Calculated ionisation energy, band gap and electron affinity for films that contain selenium

The table lists ionisation energy, band gap and electron affinity for 13 films that contain selenium. All values are calculated with PBE in CP2K. Structures were relaxed beforehand with PBEsol.

| crystal | crystal structure | film | ionisation energy (eV) | band gap (eV) | electron affinity (eV) |
|---|---|---|---|---|---|
| Pb5Te4Se(110) | I4/mmm | 6.4 Å | 4.08 | 0.84 | 3.2 |
| Cd2SnTeSe2(11-20) | P3m1 | 8.4 Å | 4.40 | 0.36 | 4.0 |
| Ge2SnTe2Se(11-20) | P3m1 | 6.3 Å | 4.56 | 0.39 | 4.2 |
| Ge4SnTe3Se2(010) | Cm | 6.2 Å | 4.64 | 0.47 | 4.2 |
| Sn2TeSe(11-20) | R-3m | 4.3 Å | 4.68 | 1.01 | 3.7 |
| Ge2TeSe(11-20) | R3m | 10.1 Å | 4.87 | 0.58 | 4.3 |
| Cd2Hg3Te3Se2(100) | Imm2 | 4.5 Å | 5.09 | 1.61 | 3.5 |
| PdPtSe2S2(001) | P2_1/c | 11.2 Å | 5.09 | 0.25 | 4.8 |
| ScInSe3(11-20) | P6_3/mmc | 6.5 Å | 5.21 | 0.77 | 4.4 |
| Cd2TeSe(11-20) | P3m1 | 6.7 Å | 5.40 | 1.84 | 3.6 |
| Cd4HgSe4S(11-20) | R3m | 6.4 Å | 5.48 | 1.44 | 4.0 |
| Zn4CdSe5(11-20) | R3m | 6.1 Å | 5.57 | 1.94 | 3.6 |
| SnSeS(110) | – | 8 Å, S at the surface | 5.91 | 0.69 | 5.2 |

Of all entries, Zn4CdSe5(11-20) has the largest band gap and PdPtSe2S2(001) the smallest band gap, with 1.94 eV and 0.25 eV. Crystals with a larger electron affinity mostly have a smaller band gap.

ScInSe3(11-20) and Cd2SnTeSe2(11-20) go against this. ScInSe3(11-20) has the larger electron affinity (4.4 eV against 4.0 eV) but a larger band gap (0.77 eV against 0.36 eV). Crystals that contain cadmium (5 of them) average 1.44 eV in band gap, against 0.62 eV for the others.